Calculated maximum shift of a host atom, defect formation energy and maximum gap near the Fermi level for point defects in crystals that contain germanium

The table lists 10 point defects in crystals that contain germanium with their maximum shift of a host atom, defect formation energy and maximum gap near the Fermi level. Every value comes from my r2SCAN calculations in VASP.

| crystal | crystal structure | defect | max. shift of a host atom (Å) | defect formation energy (eV) | max. gap near the Fermi level (eV) |
|---|---|---|---|---|---|
| Si5Ge | Imm2 | Ge interstitial, cell of 31 atoms | 0.174 | 4.5 | 0.722 |
| Ge2SiN4 | I-42d | Si vacancy, cell of 27 atoms | 0.134 | 10.5 | 1.378 |
| SiGe | P6_3mc | Li interstitial, cell of 33 atoms | 0.060 | 0.3 | 0.503 |
| ZrHf2GeO8 | I-42m | F interstitial, cell of 25 atoms | 0.342 | 0.9 | 4.330 |
| Si13Ge3 | R3m | Si-on-Ge antisite (site 3 of 3), cell of 32 atoms | 0.038 | 0.0 | 0.667 |
| Si5GeSn2 | Cmm2 | Ge-on-Sn antisite, cell of 32 atoms | 0.137 | -0.3 | 0.407 |
| Mg2GeO4 | spinel | O vacancy, cell of 27 atoms | 0.162 | 5.0 | 2.725 |
| Si15Ge | Amm2 | He interstitial, cell of 33 atoms | 0.042 | 1.1 | 0.797 |
| GeSn2Te2Se | P3m1 | Ge vacancy, cell of 23 atoms | 0.388 | 0.1 | 0.578 |
| GeSnO4 | Cmmm | H interstitial, cell of 25 atoms | 0.241 | 1.3 | 1.882 |

Of all the crystals here, the F interstitial in ZrHf2GeO8 has the largest maximum gap near the Fermi level, 4.330 eV, and the Ge-on-Sn antisite in Si5GeSn2 the smallest maximum gap near the Fermi level, 0.407 eV. I see a general trend: a higher defect formation energy usually comes with a larger maximum gap near the Fermi level. I'd point out the Ge interstitial in Si5Ge and the F interstitial in ZrHf2GeO8 as a counterexample. The Ge interstitial in Si5Ge has a defect formation energy of 4.5 eV and the F interstitial in ZrHf2GeO8 one of 0.9 eV, while their maximum gaps near the Fermi level are 0.722 eV and 4.330 eV, so the maximum gap near the Fermi level of the Ge interstitial in Si5Ge is smaller. If I take only the 3 crystals that contain oxygen, the maximum gap near the Fermi level averages 2.979 eV. The others average 0.722 eV. The defect energies assume neutral defects and atoms exchanged with the pure elements.